## Table of defect formation energy and gap between filled and empty levels for point defects in crystals that contain zinc

The data cover 9 point defects in crystals that contain zinc. For each one the table gives the defect formation energy and gap between filled and empty levels. We calculated them with PBE, using GPAW 26.7.0.

| crystal | crystal structure | defect | defect formation energy (eV) | gap between filled and empty levels (eV) |
|---|---|---|---|---|
| ZnO | zinc blende | Zn interstitial, cell of 33 atoms | 6.13 | 0.000 |
| Mg2Zn2CdO5 | R3m | O vacancy (site 3 of 5), cell of 29 atoms | 5.18 | 0.000 |
| Zn4CdSeS4 | R3m | Zn vacancy (site 1 of 4), cell of 29 atoms | 3.38 | 0.000 |
| ZnIn2GeO6 | R-3 | In-on-Ge antisite, cell of 40 atoms | 2.56 | 0.000 |
| ZnGeAs2 | I-42d | Zn vacancy, cell of 31 atoms | 2.02 | 0.000 |
| MgZn2SeS2 | P3m1 | Mg interstitial, cell of 25 atoms | 2.00 | 0.290 |
| Zn2Cd4Se3S3 | P3m1 | Se interstitial, cell of 37 atoms | 1.44 | 0.324 |
| ZnCdSeS | P3m1 | Se-on-S antisite (next to 4 Zn), cell of 32 atoms | 0.06 | 0.701 |
| Mg2ZnCdO4 | P4/mmm | Mg-on-Cd antisite, cell of 32 atoms | -4.26 | 0.410 |

Among these crystals, the defect formation energy of the Zn interstitial in ZnO is highest, at 6.13 eV. The defect formation energy of the Mg-on-Cd antisite in Mg2ZnCdO4 is lowest, at -4.26 eV. In most cases, the gap between filled and empty levels is smaller where the defect formation energy is higher. This is a tendency, not a rule. One exception is the Se-on-S antisite in ZnCdSeS. It has a higher defect formation energy than the Mg-on-Cd antisite in Mg2ZnCdO4 (0.06 eV against -4.26 eV), but its gap between filled and empty levels is larger (0.701 eV against 0.410 eV). The Zn vacancy in ZnGeAs2 and the Mg interstitial in MgZn2SeS2 are close in defect formation energy, with 2.02 eV and 2.00 eV. Still, their values of gap between filled and empty levels are far apart, 0.000 eV and 0.290 eV. Only neutral defects are included. The energies assume exchange of atoms with the pure elements.